**Degree of spin polarisation near the Fermi level, maximum atomic spin moment and density of states near the Fermi level in a set of crystals that contain nickel**

Below are the degree of spin polarisation near the Fermi level, maximum atomic spin moment and density of states near the Fermi level of 8 crystals that contain nickel. We calculated them with revPBE, using FLEUR MaX-R8.1. The structures were relaxed beforehand with PBEsol. The mean atomic mass is not a calculated result. It follows directly from the formula.

| crystal | structure | degree of spin polarisation (%) | mean atomic mass (u) | max. spin moment of an atom (μB) | DOS within 0.2 eV of the Fermi level (states/eV per atom) |
|---|---|---|---|---|---|
| Ni7Cu | Fm-3m | 73.3 | 59.3 | 0.6 | 1.32 |
| Al2Co3Ni3 | P-6m2 | 74.5 | 50.9 | 1.3 | 1.14 |
| Fe3Ni3C2 | C2 | 29.8 | 46.0 | 2.0 | 0.76 |
| Fe6CoNi | Amm2 | 35.9 | 56.6 | 2.6 | 0.95 |
| Fe2CoNi | Heusler | 80.2 | 57.3 | 2.8 | 1.44 |
| Fe2Ni | antifluorite | 72.7 | 56.8 | 2.8 | 1.08 |
| FeCoNiPd | Pmmm | 55.5 | 70.0 | 2.9 | 0.68 |
| FeNiPt2 | P4/mmm | 53.6 | 126.2 | 3.2 | 0.79 |

The highest density of states near the Fermi level belongs to Fe2CoNi, with 1.44 states/eV per atom. The lowest density of states near the Fermi level belongs to FeCoNiPd, with 0.68 states/eV per atom. Here degree of spin polarisation near the Fermi level and density of states near the Fermi level mostly rise together. A higher degree of spin polarisation near the Fermi level usually comes with a higher density of states near the Fermi level. Compare FeCoNiPd and Fe6CoNi. FeCoNiPd has the higher degree of spin polarisation near the Fermi level, 55.5 % against 35.9 %. But its density of states near the Fermi level, 0.68 states/eV per atom, is lower than the 0.95 states/eV per atom of Fe6CoNi.